Below are 9 crystals that contain iron. Their degree of spin polarisation near the Fermi level and maximum atomic spin moment were computed at the AM05 level with SIESTA. The crystal structures were relaxed beforehand with r2SCAN. The calculations do not produce the mean atomic mass. That value is fixed by the composition of each crystal.

| crystal | structure | degree of spin polarisation (%) | max. spin moment of an atom (μB) | mean atomic mass (u) |
|---|---|---|---|---|
| LaAl2FeO6 | P4/mmm | 86 | 3.91 | 34.5 |
| CrAl2FeCo4 | R-3m | 92 | 2.75 | 49.7 |
| Sr2HfFeO6 | Fm-3m | 100 | 1.69 | 50.6 |
| Al2FeCo4Mo | R-3m | 0 | 2.81 | 55.2 |
| Fe7Co | Im-3m | 29 | 2.45 | 56.2 |
| FeRuBi2O6 | R-3m | 93 | 3.72 | 67.1 |
| Fe2Co2Pd | R3m | 74 | 2.77 | 67.2 |
| Al2FeCo4W | R-3m | 29 | 2.82 | 66.2 |
| Fe2Co2Pt | R3m | 72 | 2.76 | 84.9 |

We look for a trend between the degree of spin polarisation near the Fermi level and the mean atomic mass. This table shows none. Look at the column for the degree of spin polarisation near the Fermi level. Its largest entry, 100 %, is that of Sr2HfFeO6. Its smallest entry, 0 %, is that of Al2FeCo4Mo. Of the crystals in the table, 3 contain oxygen. Their average degree of spin polarisation near the Fermi level is 93 %. For the remaining crystals the average is 49 %.